## Table of band gaps, crystals of space group Cmmm that contain oxygen

For 10 crystals of space group Cmmm that contain oxygen, the band gaps were calculated with PBEsol using PySCF. The results are collected in the following table. All calculations start from geometries relaxed with PBE. The mean atomic mass is derived from the formula alone and does not come from the calculations.

<table>
<tr><th>crystal</th><th>mean atomic mass (u)</th><th>band gap (eV)</th></tr>
<tr><td>Ti3GeO8</td><td>28.7</td><td>1.35</td></tr>
<tr><td>HfSnO4</td><td>60.2</td><td>1.95</td></tr>
<tr><td>HfSiO4</td><td>45.1</td><td>1.62</td></tr>
<tr><td>ZrHfO4</td><td>55.6</td><td>3.42</td></tr>
<tr><td>GeSn3O8</td><td>46.4</td><td>0.36</td></tr>
<tr><td>ZrHf2SnO8</td><td>57.9</td><td>2.50</td></tr>
<tr><td>NbCrO4</td><td>34.8</td><td>0.00</td></tr>
<tr><td>Ta2O5</td><td>63.1</td><td>2.05</td></tr>
<tr><td>BaSrHf2O6</td><td>67.8</td><td>3.49</td></tr>
<tr><td>HfTi3O8</td><td>37.5</td><td>1.84</td></tr>
</table>

Crystals with a higher mean atomic mass tend to have a larger band gap as well. HfSnO4 and ZrHfO4 run against this tendency. HfSnO4 has the higher mean atomic mass of the two (60.2 u against 55.6 u), yet its band gap is smaller (1.95 eV against 3.42 eV). The same departure is seen for GeSn3O8 relative to HfTi3O8. Although GeSn3O8 has the higher mean atomic mass (46.4 u against 37.5 u for HfTi3O8), its band gap, 0.36 eV, is smaller than that of HfTi3O8, which is 1.84 eV.